**Computed distance to the site's neighbours, maximum gap near the Fermi level and change in volume per atom across a set of selenium-doped crystals**

Listed here are 7 selenium-doped crystals together with their distance to the site's neighbours, maximum gap near the Fermi level and change in volume per atom, which were obtained from r2SCAN calculations in GPAW 26.7.0.

| crystal | crystal structure | defect | mean distance to neighbours (Å) | max. gap near the Fermi level (eV) | change in volume (%) |
|---|---|---|---|---|---|
| BN | wurtzite | Se-doped, cell of 36 atoms | 1.87 | 4.570 | 6.157 |
| BaBrF | P4/nmm | Se-doped, cell of 24 atoms | 3.41 | 3.622 | 0.567 |
| Al4AsP3 | Pm | Se-doped, cell of 32 atoms | 2.55 | 2.027 | 0.824 |
| B6P | R-3m | Se-doped, cell of 28 atoms | 1.97 | 1.368 | 2.440 |
| ZrSO | P4/nmm | Se-doped, cell of 24 atoms | 2.94 | 1.170 | 1.134 |
| ZnO | zinc blende | Se-doped, cell of 32 atoms | 2.34 | 1.039 | 4.143 |
| NbFeSb | half-Heusler | Se-doped, cell of 24 atoms | 2.49 | 0.769 | -1.303 |

Among these crystals, Se-doped BN has the largest change in volume per atom, 6.157 %, and Se-doped NbFeSb the smallest change in volume per atom, -1.303 %. Moving to entries with a larger change in volume per atom, one usually finds that the distance to the site's neighbours is smaller. Compared with Se-doped NbFeSb, Se-doped ZrSO has a larger change in volume per atom (1.134 % vs. -1.303 %) and still a larger distance to the site's neighbours (2.94 Å vs. 2.49 Å), contrary to the trend.